Density and mean nearest-neighbour distance of crystals that contain oxygen

Calculated values of density and mean nearest-neighbour distance for 12 crystals that contain oxygen follow. Method: PET-MAD-S 1.6, program: UPET 0.3.1. The mean atomic mass is derived from the composition alone, not from the calculations.

```
crystal,structure,mean atomic mass (u),density (g/cm³),mean nearest-neighbour distance (Å)
Hf3TiO8,I-42m,59.28,9.047,1.97
BaSrTa2O6,P4/mmm,68.28,8.506,2.19
SrTaNO2,Ama2,62.91,7.995,2.13
HfGeO4,P2/c,52.52,7.218,1.91
La2YTaO7,Cmmm,59.97,6.791,2.15
AlInCdO4,R3m,45.46,6.181,2.00
SrMoO3,I4/mcm,46.31,6.143,2.15
Sr2PdO3,Immm,54.94,6.048,2.17
W2TeO9,Cmmm,53.27,5.982,1.90
ScAlSb2O6,R3m,41.15,5.272,1.96
LiNbO3,R-3c,29.57,4.629,1.96
V2ZnO6,C2/m,29.25,4.423,1.74
```

As a rule, the entries with higher densities also show higher mean atomic masses. Compare AlInCdO4 with W2TeO9: density 6.181 g/cm³ and 5.982 g/cm³, mean atomic mass 45.46 u and 53.27 u. Here the higher density comes with the lower mean atomic mass. W2TeO9 is less dense than AlInCdO4 despite its heavier atoms, because each atom takes up more room: 14.79 Å³ compared with 12.21 Å³. With density equal to mean atomic mass over volume per atom, that fully accounts for the result. For the remaining entries the mean density is 6.105 g/cm³, against 7.764 g/cm³ for the 3 that contain tantalum.